## Crystals that contain barium: calculated elastic constant C13 and mean nearest-neighbour distance

Here I report calculated elastic constant C13 and mean nearest-neighbour distance for 11 crystals that contain barium. All values come from LDA calculations carried out in SIESTA.

| crystal | C13 (GPa) | mean nearest-neighbour distance (Å) |
|---|---|---|
| Ba4Bi2O (I4/mmm) | 24 | 2.977 |
| BaMg2Bi2 (P-3m1) | 24 | 3.049 |
| BaInP (P6_3/mmc) | 25 | 2.932 |
| Ba4Sb2O (I4/mmm) | 25 | 2.952 |
| BaPb2P2 (P-3m1) | 25 | 2.866 |
| K2BaS2 (P-3m1) | 26 | 3.039 |
| BaLi2S2 (P-3m1) | 30 | 2.553 |
| BaAlS2F (P4/mmm) | 53 | 2.378 |
| BaNiAgP2 (I-4m2) | 60 | 2.581 |
| Ba2ZrSnO6 (P4/mmm) | 84 | 2.228 |
| Ba2GaSbO6 (P4/mmm) | 92 | 2.137 |

Crystals with a higher elastic constant C13 tend to have a smaller mean nearest-neighbour distance. Compare K2BaS2 and BaInP. The elastic constant C13 of K2BaS2 is higher (26 GPa against 25 GPa), but its mean nearest-neighbour distance is larger (3.039 Å against 2.932 Å), contrary to the tendency.